## Table of Fermi velocity and density of states near the Fermi level: crystals that contain aluminium

Calculated with PBEsol in GPAW, the Fermi velocity and density of states near the Fermi level of 15 crystals that contain aluminium are collected in the table below. Unlike the other columns, the mean atomic mass follows directly from the formula.

```
crystal     structure  mean Fermi velocity (×10⁵ m/s)  DOS within 0.2 eV of the Fermi level (states/eV per atom)  mean atomic mass (u)
AlCo2Cu        P4/mmm                            1.91                                                      1.238                  52.1
Al2Mo    antifluorite                            3.61                                                      1.144                  50.0
TaAl2Ni        I4/mmm                            2.67                                                      0.818                  73.4
AlFe2W        Heusler                            1.90                                                      0.808                  80.6
Al3Mo          I4/mmm                            3.03                                                      0.777                  44.2
AlCoAu           P3m1                            3.18                                                      0.737                  94.3
InAlSb2         P-6m2                            5.75                                                      0.655                  96.3
Lu2MgAl       Heusler                            4.38                                                      0.548                 100.3
VAlCo2        Heusler                            2.35                                                      0.538                  48.9
AlCoAg           I4mm                            4.18                                                      0.489                  64.6
Al3Rh          P4/mmm                            7.25                                                      0.401                  46.0
Al2Ru          P4/mmm                            8.33                                                      0.360                  51.7
AlCuPt           I4mm                            8.48                                                      0.359                  95.2
Al2TeS         P4/mmm                            8.28                                                      0.347                  53.4
AlHg3          I4/mmm                           12.62                                                      0.336                 157.2
```

The Fermi velocity ranges from 1.90 ×10⁵ m/s for AlFe2W to 12.62 ×10⁵ m/s for AlHg3. In most pairs, the crystal with the higher density of states near the Fermi level has the lower Fermi velocity. The tendency fails for Al2Mo and VAlCo2. Although Al2Mo has the higher density of states near the Fermi level, 1.144 states/eV per atom against 0.538 states/eV per atom, its Fermi velocity of 3.61 ×10⁵ m/s is higher than the 2.35 ×10⁵ m/s of VAlCo2. For the rest of the table the mean Fermi velocity is 6.03 ×10⁵ m/s, compared with 2.90 ×10⁵ m/s for the 4 crystals that contain cobalt.